Computed maximum atomic spin moments of crystals that contain germanium

We calculated the maximum atomic spin moments of 9 crystals that contain germanium. The method was PW91, and the program was GPAW. The results fill the table below. The atom positions and cell shapes come from an earlier relaxation with PBE. The mean atomic mass is simply worked out from the chemical formula, not from the calculations.

```
crystal              max. spin moment of an atom (μB)  mean atomic mass (u)
Ru4SiGe (P-6m2)                                 0.416                    84
MnRh2Ge (Heusler)                               3.590                    83
CoPdGe (P3m1)                                   1.044                    79
InCo4Ge (P-6m2)                                 1.292                    71
Zr2Fe3Ge (P6_3/mmc)                             1.686                    70
Mn2CoCuGe2 (P-6m2)                              2.801                    63
MnCo2Ge (Heusler)                               2.964                    61
AlCo4Ge (P-6m2)                                 1.041                    56
Ni4SiGeO8 (F-43m)                               1.599                    33
```

The mean atomic mass and the maximum atomic spin moment show no clear link in this table. Group the crystals by whether they contain manganese. The 3 that do have a mean maximum atomic spin moment of 3.118 μB. The others have 1.180 μB.